## Crystals of space group Imm2 that contain selenium: band gaps

Here are 9 crystals of space group Imm2 that contain selenium. The columns show band gaps. These are calculated values. The method is WC, and the program is GPAW. A separate method was used for the structures. They were relaxed with r2SCAN first. The mean atomic mass comes straight from the chemical formula. It is not part of the calculations.

```
crystal     band gap (eV)  mean atomic mass (u)
Zn3Te2Se              1.0                    88
Cd3Te2Se              0.4                   112
Cd3TeSeS              0.4                    96
Hg3Te2Se              0.0                   156
SnPb2Te2Se            0.2                   145
Ga2Se2S               1.2                    66
Al2Se2S               2.2                    49
Cu2GeSe3              0.0                    73
In2Se2S               0.6                    84
```

The band gap and the mean atomic mass tend to move in opposite directions. A larger band gap usually comes with a lower mean atomic mass. Cd3Te2Se and Cu2GeSe3 break this trend. Cd3Te2Se has the larger band gap of the two, 0.4 eV against 0.0 eV. Yet its mean atomic mass is higher: 112 u against 73 u. The mean band gap is 1.1 eV for the 4 crystals that contain sulfur. It is 0.3 eV for the remaining ones.

Band gaps from WC are usually smaller than measured ones.